### Calculated maximum shift of a host atom, defect formation energy and density of states near the Fermi level for point defects in crystals that contain yttrium

We calculated the maximum shift of a host atom, defect formation energy and density of states near the Fermi level of 6 point defects in crystals that contain yttrium with PBEsol in Quantum ESPRESSO. The table gives the values.

\begin{tabular}{lrrrrr}
\hline
crystal & crystal structure & defect & max. shift of a host atom (Å) & defect formation energy (eV) & DOS within 0.4 eV of the Fermi level (states/eV per atom) \\
\hline
YSc & WC type & Y-on-Sc antisite, −2.4\% biaxial strain in the (0001) plane, cell of 36 atoms & 0.05 & 0.1 & 1.68 \\
YPbPS & P4/mmm & S interstitial, cell of 33 atoms & 0.43 & 1.0 & 0.08 \\
YSc2N3 & P-3m1 & N interstitial, cell of 25 atoms & 0.58 & 3.0 & 0.14 \\
YSc5N6 & P-3m1 & N vacancy (site 3 of 3), cell of 35 atoms & 0.11 & 3.3 & 0.14 \\
LaYB4C4 & P4/m & Y vacancy, cell of 39 atoms & 0.07 & 4.0 & 0.14 \\
LaYCuO4 & I4mm & La vacancy, cell of 34 atoms & 0.17 & 12.7 & 0.49 \\
\hline
\end{tabular}

The highest defect formation energy in the table was found for the La vacancy in LaYCuO4 (12.7 eV), the lowest defect formation energy for the Y-on-Sc antisite in YSc (0.1 eV). In this table, the defect formation energy and the maximum shift of a host atom showed no clear relation.

The defects were neutral, and their energies referred to atoms exchanged with the pure elements.